## Crystals that contain oxygen: band gaps

The table below lists the band gaps of 17 crystals that contain oxygen, as calculated with MS2 in VASP. The crystal structures used here had previously been relaxed with PBE. The mean atomic mass requires no calculation of the kind described above, since it is fixed by the formula.

| crystal | mean atomic mass (u) | band gap (eV) |
|---|---|---|
| SiO2 (Fd-3m) | 20 | 5.76 |
| LaAlO3 (R-3c) | 43 | 4.26 |
| SrHfO3 (Imma) | 63 | 4.16 |
| La2LuYO6 (Pm) | 64 | 4.15 |
| YTaSiGeO8 (I-4m2) | 42 | 3.52 |
| HfGeO3 (Amm2) | 60 | 2.59 |
| ZrGeO3 (Amm2) | 42 | 2.56 |
| HfPbO3 (I4/m) | 87 | 2.47 |
| HfTiPb2O6 (I4/m) | 74 | 2.41 |
| Mg2AlGaIn2O8 (Pm) | 36 | 2.36 |
| LaCuSO (P4/nmm) | 63 | 1.86 |
| Zn4S3O (P-43m) | 47 | 1.25 |
| ScFe2RuO6 (R3) | 35 | 0.68 |
| Zn4Te3O (P-43m) | 83 | 0.00 |
| Ca2NbBiO6 (P4/mmm) | 48 | 0.00 |
| NbV2MoO8 (Cmmm) | 35 | 0.00 |
| Ba2TiNbO6 (P4/mmm) | 51 | 0.00 |

Grouping the table, we obtain a mean band gap of 0.00 eV for the 3 crystals that contain niobium and of 2.72 eV for all others. For these crystals, knowing the mean atomic mass tells us little about the band gap.

It should be borne in mind that calculations of this kind do not show whether all of these crystals can be made. Some of them exist only on paper.